**Calculated density and minimum optical phonon frequency for crystals that contain scandium**

The table below lists the density and minimum optical phonon frequency of 10 crystals that contain scandium, all calculated with PET-MAD-S 1.6+D3(BJ) in UPET.

| crystal | density (g/cm³) | min. optical phonon at Γ (cm⁻¹) |
|---|---|---|
| Y2Sc3In2N7 (Imm2) | 6.1 | 92.87 |
| ScAlInN3 (Imm2) | 6.0 | -119.30 |
| ScAlInN3 (I4mm) | 5.9 | -145.22 |
| CsScTl2F6 (I4/m) | 5.9 | -62.87 |
| YSc2Ga2N5 (Imm2) | 5.7 | -122.87 |
| Y2Sc3Ga2N7 (Imm2) | 5.6 | -140.37 |
| ScZnGaO4 (R3m) | 5.2 | 102.95 |
| Y2Sc3Al2N7 (Imm2) | 4.8 | -219.99 |
| YSc4N5 (I4/m) | 4.8 | 211.73 |
| YSc2Al2N5 (C2/m) | 4.7 | -110.14 |

Minimum optical phonon frequency and density don't follow each other in any obvious way here. Of all the crystals here, Y2Sc3Al2N7 has the lowest minimum optical phonon frequency, -219.99 cm⁻¹, and YSc4N5 the highest, 211.73 cm⁻¹.

Reading the table: any negative frequency is really an imaginary frequency, and it tells us the structure isn't stable in this arrangement. Whether all of these crystals can be made is not something these calculations show. A few exist only on paper.